Calculations with HSEsol in VASP gave the band gaps shown here. The set covers 11 crystals that contain aluminium. Before these calculations, the geometries were relaxed with rev-vdW-DF2. The column of mean atomic mass needs no calculation. The formula fixes it.

| crystal | structure | band gap (eV) | mean atomic mass (u) |
|---|---|---|---|
| AlB5N6 | Pm | 3.4 | 13.8 |
| AlB2N3 | R-3c | 4.0 | 15.1 |
| AlBN2 | Pmmn | 4.6 | 16.5 |
| AlB5P6 | Pm | 1.1 | 22.2 |
| AlSiS | R-3m | 1.5 | 29.0 |
| AlB3As2N2 | Pmm2 | 0.9 | 29.7 |
| AlB5As6 | Pm | 1.2 | 44.2 |
| AlSiSe | R-3m | 1.7 | 44.7 |
| AlGe2SbS5 | P3m1 | 0.6 | 50.5 |
| AlSiTe | R-3m | 1.4 | 60.9 |
| AlGe2SbSe5 | P3m1 | 0.6 | 76.5 |

- One element changes down a group: AlB5N6 3.4 eV, AlB5P6 1.1 eV, AlB5As6 1.2 eV. The band gap does not move in one direction throughout.
- In most cases, where the band gap is larger, the mean atomic mass is lower.
- The trend fails for AlSiSe against AlB5P6. Band gap: 1.7 eV and 1.1 eV. Mean atomic mass: 44.7 u and 22.2 u. The mean atomic mass of AlSiSe is higher despite the larger band gap.
- Mean band gap: 3.2 eV for the 4 crystals that contain nitrogen, 1.2 eV for the others.